Computed values of defect formation energy and gap between filled and empty levels for point defects in crystals that contain mercury

This table presents the defect formation energy and gap between filled and empty levels of 10 point defects in crystals that contain mercury. The values were computed with PBEsol using Quantum ESPRESSO.

```
crystal     crystal structure                                               defect  defect formation energy (eV)  gap between filled and empty levels (eV)
HgCdTe2                   R3m           Hg vacancy (site 2 of 2), cell of 31 atoms                           1.5                                      0.00
CsHgCl3      cubic perovskite                         Hg vacancy, cell of 39 atoms                           1.4                                      0.00
MgZnHg3Te5               Imm2           Hg vacancy (site 1 of 3), cell of 29 atoms                           1.9                                      0.00
Zn2HgTe2Se               P3m1                  Zn-on-Hg antisite, cell of 24 atoms                          -0.8                                      0.00
CdHgS2                  P-4m2                         Hg vacancy, cell of 31 atoms                           2.7                                      0.00
Be2Hg5Te7                 R3m           Hg vacancy (site 4 of 5), cell of 41 atoms                           0.8                                      0.00
Hg3Te2Se                 P3m1    Hg-on-Te antisite (site 2 of 2), cell of 24 atoms                           1.3                                      0.02
CdHg2Te3                 P3m1   Cd-on-Te antisite (next to 4 Hg), cell of 24 atoms                           1.5                                      0.13
Zn7HgTe2S6               P3m1     Te-on-S antisite (site 2 of 6), cell of 48 atoms                           0.6                                      0.13
ZnCd2HgS4                P3m1  S vacancy (next to 1 Cd and 3 Hg), cell of 31 atoms                           1.7                                      0.82
```

The defect formation energy ranges from -0.8 eV for the Zn-on-Hg antisite in Zn2HgTe2Se to 2.7 eV for the Hg vacancy in CdHgS2. In these data the defect formation energy shows no consistent dependence on the gap between filled and empty levels. Splitting the table into the 4 crystals that contain cadmium and the remainder gives mean defect formation energies of 1.9 eV and 0.9 eV, respectively.

All defects considered are neutral, with energies given for atoms exchanged with the pure elements.